## Computed mean nearest-neighbour distance and maximum atomic spin moment of crystals of two elements

For 6 crystals of two elements, the table gives the mean nearest-neighbour distance and maximum atomic spin moment, as calculated with PBE in GPAW 26.7.0.

```
crystal          mean nearest-neighbour distance (Å)  max. spin moment of an atom (μB)
FeCo (WC type)                                  2.51                             2.456
Cr2Se3 (R-3)                                    2.52                             2.886
CoRu (C2/m)                                     2.54                             1.023
FeW (CsCl type)                                 2.61                             1.804
MnSn2 (I4/mcm)                                  2.78                             2.348
Mg7Ti (P-6m2)                                   3.09                             0.867
```

The mean nearest-neighbour distance is largest for Mg7Ti (3.09 Å) and smallest for FeCo (2.51 Å). Crystals with a larger maximum atomic spin moment mostly have a smaller mean nearest-neighbour distance. MnSn2 and CoRu go against this. MnSn2 has the larger maximum atomic spin moment (2.348 μB against 1.023 μB), yet its mean nearest-neighbour distance is larger: 2.78 Å against 2.54 Å.